The shear modulus, longitudinal speed of sound and volume per atom given below for 9 crystals of space group Cm were obtained from PET-OMAD-S calculations performed with UPET 0.3.1. The mean atomic mass is fixed by the chemical formula and is therefore not a result of the calculations.

```
crystal,shear modulus (GPa),mean atomic mass (u),longitudinal speed of sound (km/s),volume per atom (Å³)
Mg2Be4PN3,82.5,15.8,9.3,9.513
VW2Si3,113.6,83.8,6.0,13.833
AlGa2InAs4,32.0,72.6,4.5,24.075
Mg2Zn4Te3S3,20.4,65.8,4.3,24.774
AlGaIn2Sb2As2,25.1,90.0,4.0,28.437
Sc3Al2GaN6,64.7,28.5,8.0,12.421
TaNbN,114.8,96.0,5.8,13.153
YAlGaInN4,45.8,44.6,6.1,13.726
ZnCd4SeS4,19.0,72.2,4.2,24.121
```

Crystals with a larger volume per atom generally have a lower longitudinal speed of sound, although the trend is not without exceptions. VW2Si3 and TaNbN depart from this trend: VW2Si3 has the larger volume per atom (13.833 Å³ against 13.153 Å³), yet its longitudinal speed of sound is higher (6.0 km/s against 5.8 km/s). Mg2Be4PN3 shows the highest longitudinal speed of sound of all entries, 9.3 km/s. At the other end of the range lies AlGaIn2Sb2As2, with 4.0 km/s.